The following table gives calculated band gap, volume per atom and formation energy for 11 crystals that contain zinc. The calculations used r2SCAN+rVV10 and were carried out in the unnamed code.

\begin{tabular}{lrrr}
\hline
crystal & band gap (eV) & volume per atom (Å³) & formation energy (eV/atom) \\
\hline
Mg2ZnSn5O8 (Pmm2) & 1.22 & 16.43 & -1.64 \\
Zn2CdO3 (Cmc2\_1) & 0.63 & 12.97 & -1.51 \\
MgZn2Sn5O8 (Pmm2) & 1.29 & 16.45 & -1.48 \\
ZnSn3O4 (Amm2) & 0.91 & 17.06 & -1.37 \\
ZnCd2O3 (Cmc2\_1) & 0.30 & 14.40 & -1.35 \\
ZnCd5O6 (P31m) & 0.18 & 15.24 & -1.27 \\
Ti4ZnPbN2 (P-6m2) & 0.00 & 13.89 & -1.11 \\
ZnBe6Ni (R-3m) & 0.00 & 8.83 & -0.08 \\
ZnSi4PbN2 (P-6m2) & 0.00 & 16.27 & 0.17 \\
ZnSn4PbN2 (P-6m2) & 0.00 & 20.41 & 0.33 \\
ZnGe4PbN2 (P-6m2) & 0.00 & 17.59 & 0.38 \\
\hline
\end{tabular}

In most rows, a higher formation energy is paired with a smaller band gap. Treat this as a tendency, not a rule. When MgZn2Sn5O8 and Mg2ZnSn5O8 are compared, the tendency is reversed: MgZn2Sn5O8 has the higher formation energy, -1.48 eV/atom against -1.64 eV/atom, yet its band gap is larger, 1.29 eV against 1.22 eV. The mean band gap is 0.76 eV among the 6 crystals that contain oxygen and 0.00 eV among those that do not.